# Defect formation energy, gap between filled and empty levels and maximum shift of a host atom computed for a set of oxygen interstitials

For 13 oxygen interstitials, the defect formation energy, gap between filled and empty levels and maximum shift of a host atom were calculated with PBEsol in VASP and are given in the table.

```
crystal     crystal structure                                                                       defect  defect formation energy (eV)  gap between filled and empty levels (eV)  max. shift of a host atom (Å)
HfO2                 I4_1/amd                                             O interstitial, cell of 31 atoms                           6.2                                     4.227                           0.73
C                     diamond                                             O interstitial, cell of 55 atoms                           7.8                                     3.880                           0.39
Si3SnO8                  Cmmm                                             O interstitial, cell of 25 atoms                           2.6                                     3.454                           0.70
Al2AsPO8                  I-4                                             O interstitial, cell of 25 atoms                           1.7                                     3.250                           1.26
MgO                  wurtzite                                             O interstitial, cell of 49 atoms                           1.2                                     3.236                           0.75
Si2GeSnO8                Cmm2                                             O interstitial, cell of 25 atoms                           2.6                                     2.666                           0.62
MgS                 rock salt                                             O interstitial, cell of 33 atoms                          -0.9                                     2.658                           0.66
ZrHf2TiO8                  Pm                                             O interstitial, cell of 25 atoms                           1.7                                     2.585                           0.53
MgAlInO4                 Imma                                             O interstitial, cell of 29 atoms                           1.0                                     2.506                           0.82
AlGa3O6                    Cm                                             O interstitial, cell of 31 atoms                           2.1                                     2.359                           0.63
AlGaIn2O6                  R3                                             O interstitial, cell of 41 atoms                           2.1                                     1.990                           0.57
Zn2TeSe                    Cm  O interstitial, −1.5% biaxial strain in the (11-20) plane, cell of 33 atoms                          -0.2                                     0.612                           0.54
AlIn2Sb2As               P3m1                                             O interstitial, cell of 25 atoms                          -2.2                                     0.015                           0.47
```

The gap between filled and empty levels ranges from 0.015 eV for the O interstitial in AlIn2Sb2As to 4.227 eV for the O interstitial in HfO2. Crystals with a higher defect formation energy tend to have a larger gap between filled and empty levels. The O interstitial in AlGaIn2O6 and the O interstitial in MgS are one exception to this tendency: the O interstitial in AlGaIn2O6 has the higher defect formation energy (2.1 eV against -0.9 eV), yet its gap between filled and empty levels is smaller (1.990 eV against 2.658 eV). Averaged over the 3 crystals that contain indium, the gap between filled and empty levels is 1.504 eV. The remaining crystals average 2.893 eV.

The defects considered here are neutral. Defect energies are given for exchange of atoms with the pure elements.